For 9 crystals that contain lead, the band gap and volume per atom given here were calculated with optB88-vdW, using CP2K. While the other quantities are calculated, the mean atomic mass is fixed by the chemical formula.

```
crystal           band gap (eV)  volume per atom (Å³)  mean atomic mass (u)
Si3Pb2C5 (P3m1)             0.9                  13.5                    56
Ba2PbO4 (I4/mmm)            1.1                  18.6                    78
GePb6C7 (R3m)               0.0                  18.8                   100
PbP (P4/mmm)                0.0                  26.3                   119
SiPbP2 (P3m1)               0.3                  27.2                    74
CdPb3Se4 (Pm-3m)            0.0                  29.4                   131
Au2PbSb2 (Cmcm)             0.0                  33.1                   169
CaPbTe2 (P4/mmm)            1.2                  34.5                   126
SnPbTe2 (P4/mmm)            0.3                  35.4                   145
```

Among the crystals listed, SnPbTe2 has the largest volume per atom, at 35.4 Å³, and Si3Pb2C5 the smallest, at 13.5 Å³. The volume per atom and the mean atomic mass tend to increase together: where the volume per atom is larger, the mean atomic mass is mostly higher too. SiPbP2 and GePb6C7 illustrate that the relation is not strict: SiPbP2 has the larger volume per atom of the two (27.2 Å³ against 18.8 Å³), yet the lower mean atomic mass (74 u against 100 u).